This table collects band gap, ionisation energy and electron affinity for 16 films that contain antimony, each calculated with LAK in VASP 6.6.1. Geometries come from a prior relaxation with PBEsol.

```
crystal            crystal structure                    film  band gap (eV)  ionisation energy (eV)  electron affinity (eV)
Ge2Sb2Te5(100)                   P-1                  10.2 Å          0.205                   4.389                   4.185
BiSb(11-20)                      R3m                   8.9 Å          0.213                   4.342                   4.128
In3Sb2As(100)                  I-4m2                   6.8 Å          0.395                   4.756                   4.361
GaIn4SbAs4(11-20)                R3m                   6.5 Å          0.634                   5.044                   4.410
GaSb(110)                zinc blende                  10.8 Å          0.771                   4.628                   3.857
Si4SbN3O2(110)                     –  9 Å, Sb at the surface          0.840                   5.015                   4.175
Al2Ga3Sb5(11-20)                 R3m                   8.7 Å          0.917                   4.804                   3.887
GaAlSb2(11-20)                   R3m                   8.7 Å          0.949                   4.853                   3.904
AlGa2Sb2As(010)                 Imm2                   8.5 Å          0.987                   4.843                   3.856
Al2GaSb3(100)                   Imm2                   8.7 Å          0.988                   4.912                   3.925
AlIn2Sb3(100)                  I-4m2                   9.1 Å          1.008                   4.787                   3.779
Ga3SbAs2(11-20)                 P3m1                   8.3 Å          1.187                   5.005                   3.818
In5SbAs4(11-20)                  R3m                   8.7 Å          1.254                   5.074                   3.820
Na2BiSbS4(11-20)                   –  8 Å, Sb at the surface          2.205                   5.024                   2.819
KSbO2(001)                      C2/c                  11.5 Å          2.312                   4.626                   2.314
CsSbO2(001)                     C2/c                   9.4 Å          2.772                   4.551                   1.779
```

Crystals with a larger electron affinity mostly have a smaller band gap. The trend does not hold for Al2GaSb3(100) and GaSb(110). Although the electron affinity of Al2GaSb3(100) is larger (3.925 eV versus 3.857 eV), its band gap is larger (0.988 eV versus 0.771 eV).

A mean band gap of 1.975 eV holds for the 3 crystals that contain oxygen, against 0.901 eV for the rest. Band gap ranges from 0.205 eV for Ge2Sb2Te5(100) up to 2.772 eV for CsSbO2(001).